## Results for crystals of space group R3m: elastic constant C44, mean nearest-neighbour distance, elastic constant C12 and longitudinal speed of sound

Calculations with PBEsol in CP2K 2026.2 gave the elastic constant C44, mean nearest-neighbour distance, elastic constant C12 and longitudinal speed of sound of the 6 crystals of space group R3m listed here.

| crystal | C44 (GPa) | mean nearest-neighbour distance (Å) | C12 (GPa) | longitudinal speed of sound (km/s) |
|---|---|---|---|---|
| MgAlInO4 | 72 | 1.96 | 125.30 | 7.21 |
| GaAlP2 | 43 | 2.37 | 51.59 | 6.84 |
| GeSnTeS | 34 | 2.84 | 25.10 | 3.76 |
| GePbTeS | 27 | 2.88 | 25.56 | 3.33 |
| Cd4HgTe5 | 13 | 2.83 | 33.06 | 3.17 |
| KPO3 | 5 | 1.74 | 11.13 | 3.29 |

MgAlInO4 had the highest longitudinal speed of sound in the table (7.21 km/s), and Cd4HgTe5 had the lowest longitudinal speed of sound (3.17 km/s). A higher longitudinal speed of sound generally went together with a higher elastic constant C44. One exception was KPO3: its longitudinal speed of sound was higher than that of Cd4HgTe5 (3.29 km/s against 3.17 km/s), yet its elastic constant C44 was lower (5 GPa against 13 GPa). The mean longitudinal speed of sound was 3.42 km/s for the 3 crystals that contain tellurium, and 5.78 km/s for the rest. Some of these crystals exist only on paper, and calculations of this kind did not establish whether all of them can be made.